Calculated mean nearest-neighbour distance, density and band gap of crystals that contain copper

Listed: 7 crystals that contain copper, with their mean nearest-neighbour distance, density and band gap from PBE0-1/3 calculations in the unnamed code.

<table>
<tr><th>crystal</th><th>mean nearest-neighbour distance (Å)</th><th>density (g/cm³)</th><th>band gap (eV)</th></tr>
<tr><td>Cu2SiS3 (Cmc2_1)</td><td>2.1697</td><td>3.90</td><td>3.90</td></tr>
<tr><td>CuInS2 (I-42d)</td><td>2.3779</td><td>4.70</td><td>2.70</td></tr>
<tr><td>In2Cu2SeS3 (C2)</td><td>2.3889</td><td>4.97</td><td>2.56</td></tr>
<tr><td>InCuSeS (Cc)</td><td>2.4002</td><td>5.22</td><td>2.42</td></tr>
<tr><td>In2Cu2Se3S (C2)</td><td>2.4162</td><td>5.45</td><td>2.28</td></tr>
<tr><td>ZnCu2GeSe4 (I-42m)</td><td>2.4016</td><td>5.49</td><td>2.22</td></tr>
<tr><td>InCuSe2 (I-42d)</td><td>2.4899</td><td>5.65</td><td>2.15</td></tr>
</table>

Sorted by density, the crystals stand in exactly the reverse order of that by band gap. Range of the density: from 3.90 g/cm³ for Cu2SiS3 to 5.65 g/cm³ for InCuSe2. Some of these crystals exist only on paper, and calculations of this kind do not show which of them can be made.